The table below lists the substitution energy, change in volume per atom and distance to the site's neighbours of 15 point defects in crystals that contain silicon, all calculated with PET-OMat-S+D3(BJ) in UPET.

```
crystal     crystal structure                                                                defect  substitution energy (eV)  change in volume (%)  mean distance to neighbours (Å)
BaSi2                    Pnma                                            In-doped, cell of 24 atoms                     0.562                  1.77                            2.757
Cs2SiF6                 Fm-3m                                            Ge-doped, cell of 36 atoms                     3.453                  0.98                            1.839
Si3SnC4                  P3m1  Sc-doped, +1.5% biaxial strain in the (0001) plane, cell of 32 atoms                    -0.803                  0.48                            2.139
Si2Ge3SnN8                R3m                                            Sb-doped, cell of 28 atoms                     3.746                  3.83                            2.090
SiGe5N8                    Pm                                            Al-doped, cell of 28 atoms                    -1.448                  0.21                            1.842
MgCu2SiS4              Pmn2_1                                             B-doped, cell of 32 atoms                     0.898                 -2.34                            1.935
Si5SnC6                    R3                                            Sb-doped, cell of 48 atoms                     0.679                 -0.23                            2.092
SiCO4                    P2_1                                            Al-doped, cell of 24 atoms                    -4.557                 14.85                            1.748
SiC                  wurtzite                                             N-doped, cell of 36 atoms                    -1.366                 -0.77                            1.900
Si4SnC5                 I-4m2                                            As-doped, cell of 50 atoms                     1.986                  2.69                            2.227
MgZnSiGeO6                 R3                                            Cd-doped, cell of 40 atoms                     4.271                  2.62                            2.250
Cd2Si2As3P                 C2                                            Ge-doped, cell of 32 atoms                     1.067                  0.98                            2.454
SiO2                       C2                                             B-doped, cell of 24 atoms                     3.805                 -8.18                            1.473
Si2N2O                 Cmc2_1                                             B-doped, cell of 30 atoms                     2.044                 -3.01                            1.560
SiS2                     Ibam                                            Sn-doped, cell of 48 atoms                     1.433                  1.38                            2.395
```

For this set of crystals, the substitution energy neither rises nor falls in any recognisable way with the distance to the site's neighbours. We treat every defect as neutral and compute its energy for atoms exchanged with the pure elements.